## Crystals of space group P222, calculated band gap, lattice parameter b and lattice parameter a

Logged here are 10 crystals of space group P222 with their band gap, lattice parameter b and lattice parameter a, computed at the PBE level using VASP. PBE tends to give band gaps below the measured values.

| crystal | band gap (eV) | b (Å) | a (Å) |
|---|---|---|---|
| Mg2Cd3Hg3Te8 | 0.4 | 6.62 | 6.59 |
| CuAgHgI4 | 0.6 | 6.42 | 6.28 |
| LiCuHgI4 | 0.7 | 6.37 | 6.30 |
| Mg2Cd3Hg3Se8 | 0.4 | 6.19 | 6.16 |
| CdHgSeS | 0.0 | 6.12 | 6.09 |
| ScInCdSe4 | 1.1 | 5.97 | 5.89 |
| Mg2Cd3Hg3S8 | 0.9 | 5.91 | 5.87 |
| AlGa2InP4 | 1.3 | 5.63 | 5.61 |
| ZrHfSn2O8 | 2.8 | 5.16 | 5.08 |
| ZrHfNbGeO8 | 0.0 | 5.09 | 4.98 |

Lattice parameter b runs from 5.09 Å for ZrHfNbGeO8 up to 6.62 Å for Mg2Cd3Hg3Te8. By and large, the lattice parameter a rises with the lattice parameter b. Crystals whose lattice parameter b is larger tend to have a lattice parameter a that is larger. It does not hold for CuAgHgI4 against LiCuHgI4: lattice parameter b 6.42 Å against 6.37 Å, but lattice parameter a 6.28 Å against 6.30 Å, so the lattice parameter a of CuAgHgI4 is smaller.